We calculated the Debye temperature, density and Poisson's ratio for 10 crystals that contain tin, using PBE in VASP 6.6.1, and collected the results in the table that follows.

```
crystal,structure,elastic Debye temperature (K),density (g/cm³),Poisson's ratio
Cd2SnO4,spinel,317,6.7,0.3705
ZrTiPd2Sn2,P-4m2,310,7.8,0.3101
LiSn2SbO6,R3,369,5.9,0.2969
SnPb3Se2S2,Pmmm,219,7.1,0.2580
GeSnSeS,P4/mmm,286,5.2,0.2532
BaSrTiSnO6,Pmm2,510,5.9,0.2382
PtSn3S8,R-3m,272,4.7,0.2295
SiSn,wurtzite,317,4.4,0.2265
Si9Sn,I-4,526,2.8,0.2177
Si4SnC5,I-4m2,880,4.2,0.1829
```

There is a tendency here: where the Poisson's ratio is higher, the density is usually higher too. An exception is Cd2SnO4: its Poisson's ratio is higher than that of ZrTiPd2Sn2 (0.3705 against 0.3101), yet its density is lower (6.7 g/cm³ against 7.8 g/cm³). Averaged over the 3 crystals that contain silicon, the density is 3.8 g/cm³. For the remaining ones it is 6.2 g/cm³.